## Computed maximum shift of a host atom and outward shift of the neighbours for a set of antimony vacancies

The table below gives the maximum shift of a host atom and outward shift of the neighbours for 13 antimony vacancies. All values were obtained from r2SCAN calculations carried out in VASP 6.6.1.

| crystal | crystal structure | defect | max. shift of a host atom (Å) | mean outward shift of neighbours (Å) |
|---|---|---|---|---|
| NaSbO2 | C2/c | Sb vacancy, cell of 31 atoms | 1.2 | 0.581 |
| Sb2S3 | – | Sb vacancy (3-fold site), sheet, cell of 29 atoms | 1.2 | 0.362 |
| Al2Ga3InSb6 | P3m1 | Sb vacancy (site 5 of 6), cell of 35 atoms | 0.8 | −0.516 |
| AlGa4InSb6 | P3m1 | Sb vacancy (site 1 of 6), cell of 35 atoms | 0.8 | −0.067 |
| Al5GaSb2P4 | Cm | Sb vacancy (next to 4 Al), cell of 23 atoms | 0.8 | −0.173 |
| Al3GaSb2As2 | Pm | Sb vacancy (site 1 of 2), cell of 31 atoms | 0.6 | −0.178 |
| GaSb | wurtzite | Sb vacancy, cell of 35 atoms | 0.6 | −0.224 |
| Al4Sb2AsP | R3m | Sb vacancy (site 1 of 2), cell of 31 atoms | 0.4 | −0.228 |
| PtSb2 | Pa-3 | Sb vacancy, cell of 23 atoms | 0.3 | −0.022 |
| ThSbTe | P4/nmm | Sb vacancy, cell of 23 atoms | 0.2 | −0.090 |
| LaAgSb2 | P4/nmm | Sb vacancy (4-fold site), cell of 31 atoms | 0.2 | −0.214 |
| BaPtSb | P-6m2 | Sb vacancy, cell of 23 atoms | 0.2 | 0.200 |
| LiSb | P4/mmm | Sb vacancy, cell of 31 atoms | 0.1 | −0.027 |

Within this set, the outward shift of the neighbours and the maximum shift of a host atom show no clear relation to each other. The outward shift of the neighbours ranges from −0.516 Å for the Sb vacancy in Al2Ga3InSb6 to 0.581 Å for the Sb vacancy in NaSbO2.